Computed Poisson's ratio and minimum optical phonon frequency of crystals that contain hafnium

Below are Poisson's ratio and minimum optical phonon frequency of 8 crystals that contain hafnium, calculated with PET-OMAD-S using UPET.

```
crystal                Poisson's ratio  min. optical phonon at Γ (cm⁻¹)
Hf3CN2 (P6_322)                  0.239                            120.2
HfMo3N4 (C2/m)                   0.254                            129.9
Zr3Hf3WN7 (I4mm)                 0.290                             44.7
ZrHf2CN2 (Imm2)                  0.232                            134.9
HfAlAu (half-Heusler)            0.297                            162.2
Hf2TiN3 (I4/mmm)                 0.251                            121.8
HfTi2V3N6 (C2/m)                 0.275                           −113.1
HfGeSe (P4/nmm)                  0.250                             86.3
```

The highest minimum optical phonon frequency in the table belongs to HfAlAu, at 162.2 cm⁻¹, and the lowest to HfTi2V3N6, at −113.1 cm⁻¹. The Poisson's ratio and the minimum optical phonon frequency of these crystals vary independently, as far as the table shows. Negative entries in the phonon table stand for imaginary frequencies. Any imaginary frequency means the structure is not stable in this form.